The table lists the gap between filled and empty levels and maximum atomic spin moment of 6 point defects in crystals that contain germanium. I calculated all values with HSE06@PBE in GPAW. Before these calculations, I relaxed the crystal structures with PBE.

```
crystal,crystal structure,defect,gap between filled and empty levels (eV),max. spin moment of an atom (μB)
Si3GeO8,C2,6.25% N,3.067,0.296
GeO2,rutile,"As-doped, cell of 24 atoms",1.297,0.270
SiGeN2O,Cm,16.7% Bi,1.115,0.193
Si2GeO6,C2,"Ag-doped, cell of 36 atoms",0.811,0.186
Si2GeN4,P1,"Sb-doped, cell of 28 atoms",1.169,0.184
GeAsSe,–,"Ge-on-As antisite, sheet, cell of 24 atoms",0.960,0.139
```

In this set, Si3GeO8 with 6.25% N has the largest gap between filled and empty levels and Ag-doped Si2GeO6 the smallest gap between filled and empty levels, with values of 3.067 eV and 0.811 eV. Where the gap between filled and empty levels is larger, the maximum atomic spin moment is mostly larger too. The tendency does not hold for Sb-doped Si2GeN4 and SiGeN2O with 16.7% Bi. With 1.169 eV against 1.115 eV, Sb-doped Si2GeN4 has the larger gap between filled and empty levels, but its maximum atomic spin moment, 0.184 μB, is smaller than that of SiGeN2O with 16.7% Bi, 0.193 μB.